We calculated the band gap, density and lattice parameter a of 8 crystals of space group Fm-3m that contain chlorine with LAK. The runs were done in VASP. The table shows the results.

| crystal | band gap (eV) | density (g/cm³) | a (Å) |
|---|---|---|---|
| TiNbCl6 | 0.000 | 2.6 | 9.7177 |
| Cs2PtCl6 | 2.213 | 4.2 | 10.2522 |
| Cs2PbCl6 | 1.476 | 4.0 | 10.4502 |
| Cs2AgAsCl6 | 1.745 | 3.8 | 10.5303 |
| Cs2ScAgCl6 | 3.859 | 3.6 | 10.5416 |
| Cs2NaYCl6 | 5.712 | 3.2 | 10.6877 |
| Cs2NaSbCl6 | 3.578 | 3.3 | 10.7319 |
| RbK2ScCl6 | 4.784 | 2.1 | 11.0077 |

- The band gap and the lattice parameter a tend to rise together. A larger band gap mostly goes with a larger lattice parameter a.
- The tendency does not hold for Cs2PtCl6 and Cs2PbCl6. The band gap of Cs2PtCl6 is larger (2.213 eV, against 1.476 eV for Cs2PbCl6). Its lattice parameter a is smaller (10.2522 Å, against 10.4502 Å).
- The largest value of the band gap is 5.712 eV, for Cs2NaYCl6. The smallest is 0.000 eV, for TiNbCl6.